### Computed longitudinal speed of sound and elastic constant C11 of selected crystals of four elements

Each row of the table is one of 9 crystals of four elements. The columns give the longitudinal speed of sound and elastic constant C11. All entries were obtained with PET-MAD-S 1.6 in UPET 0.3.1.

```
crystal     structure  longitudinal speed of sound (km/s)  C11 (GPa)
CsGeI2Br       P4/mmm                                 2.8       44.2
ZnHgTeSe         P3m1                                 3.3       72.3
Al2In4As5P       P3m1                                 4.6      105.2
Si4Ge4SnC         R3m                                 5.6      127.5
AlGa2As2P        P3m1                                 5.4      133.9
YSc2InAs4      I4/mmm                                 4.9      166.4
Al2BAsP2         P3m1                                 7.6      172.7
YScGaN3          P3m1                                 7.2      345.3
Hf2TiC2N         I4mm                                 6.5      452.5
```

In most pairs of crystals, the one with the higher longitudinal speed of sound also has the higher elastic constant C11. An exception appears with Si4Ge4SnC and YSc2InAs4. With 5.6 km/s, Si4Ge4SnC has the higher longitudinal speed of sound, while YSc2InAs4 has 4.9 km/s. The elastic constant C11 of Si4Ge4SnC, 127.5 GPa, is lower than the 166.4 GPa of YSc2InAs4.

A further counterexample is Al2BAsP2 compared with Hf2TiC2N. The longitudinal speed of sound of Al2BAsP2 is 7.6 km/s. The longitudinal speed of sound of Hf2TiC2N is 6.5 km/s. Even so, the elastic constant C11 of Al2BAsP2 is lower: 172.7 GPa for Al2BAsP2 against 452.5 GPa for Hf2TiC2N. Hf2TiC2N has the highest elastic constant C11 of the table, 452.5 GPa. CsGeI2Br has the lowest, 44.2 GPa.